The data cover 12 crystals of space group P1. Their density and volume per atom were computed in tblite at the GFN1-xTB level. The column with the mean atomic mass comes from the formula alone.

| crystal | mean atomic mass (u) | density (g/cm³) | volume per atom (Å³) |
|---|---|---|---|
| In12Bi2SbAs3P6 | 97.0 | 5.425 | 29.695 |
| Ga4SbAs2P | 72.7 | 4.875 | 24.755 |
| Si8GeSn3 | 54.5 | 3.731 | 24.234 |
| AlGa5As4P2 | 61.4 | 4.414 | 23.111 |
| Al2Ga3InP6 | 47.0 | 3.463 | 22.526 |
| Al3InAs2P2 | 50.9 | 3.757 | 22.515 |
| Al3Ga2InAs2P4 | 50.7 | 3.748 | 22.480 |
| Al5Ga2InAs2P6 | 45.3 | 3.380 | 22.258 |
| Al4GaAs2P3 | 42.0 | 3.223 | 21.662 |
| NbWMoS6 | 62.8 | 6.239 | 16.709 |
| Y2Ga9InN12 | 45.3 | 5.907 | 12.745 |
| AlGaB10As2N10 | 20.6 | 2.760 | 12.400 |

The largest volume per atom in the table belongs to In12Bi2SbAs3P6, at 29.695 Å³. The smallest belongs to AlGaB10As2N10, at 12.400 Å³. As a rule, a higher mean atomic mass comes with a larger volume per atom. The trend is clear but not strict. NbWMoS6 and Al2Ga3InP6 go against this tendency. NbWMoS6 has the higher mean atomic mass of the two (62.8 u against 47.0 u). Yet its volume per atom is smaller (16.709 Å³ against 22.526 Å³). Among the crystals, 8 contain phosphorus. Their mean volume per atom is 23.625 Å³, against 16.522 Å³ for the rest.